# Calculated change in volume per atom and distance to the site's neighbours of point defects in crystals that contain gallium

The table below gives the change in volume per atom and distance to the site's neighbours of 19 point defects in crystals that contain gallium, as calculated with r2SCAN in VASP.

```
crystal	crystal structure	defect	change in volume (%)	mean distance to neighbours (Å)
Al5GaN6	Cm	5.56% O	1.231	1.9612
Al3Ga2In3N8	Pm	6.25% C	1.076	2.0349
GaAl3N4	Pm	Mg-doped, cell of 32 atoms	1.410	2.0412
GaN	rock salt	25% Co	-3.353	2.0885
AlGa5N6	R3	As-doped, cell of 48 atoms	3.185	2.2614
Al2GaBP4	Pmm2	Ge-doped, cell of 32 atoms	3.098	2.4272
Ga2SbAs	P3m1	Ge-doped, cell of 36 atoms	-1.781	2.4301
GaCuSe2	I-42d	Mo-doped, cell of 32 atoms	0.409	2.4473
Ga2Se3	Cc	8.33% Ge	1.261	2.5441
AlGa2Sb2As	P3m1	Si-doped, cell of 24 atoms	0.062	2.5622
GaSb	wurtzite	5.56% Ge	1.043	2.7053
AlGa4Sb5	Imm2	12.5% Ge	1.383	2.7193
Nb4GaSe8	F-43m	12.5% Te	2.118	2.7291
GaInAs2	R3m	Pb-doped, cell of 28 atoms	1.779	2.7372
Al2GaIn2Sb5	Cm	16.7% Hg	-0.370	2.7875
Ga3SbAs2	P3m1	16.7% Sn	5.411	2.8160
BaMg14Ga	Amm2	Cd-doped, cell of 32 atoms	-0.385	3.1934
SrGa2Te4	Cccm	16.7% La	-1.027	3.4134
SrGa2	P6/mmm	Ca-doped, cell of 24 atoms	-1.173	3.4202
```

The values of distance to the site's neighbours lie between 1.9612 Å, found for Al5GaN6 with 5.56% O, and 3.4202 Å, found for Ca-doped SrGa2. For the crystals listed, knowledge of the change in volume per atom gives little indication of the distance to the site's neighbours.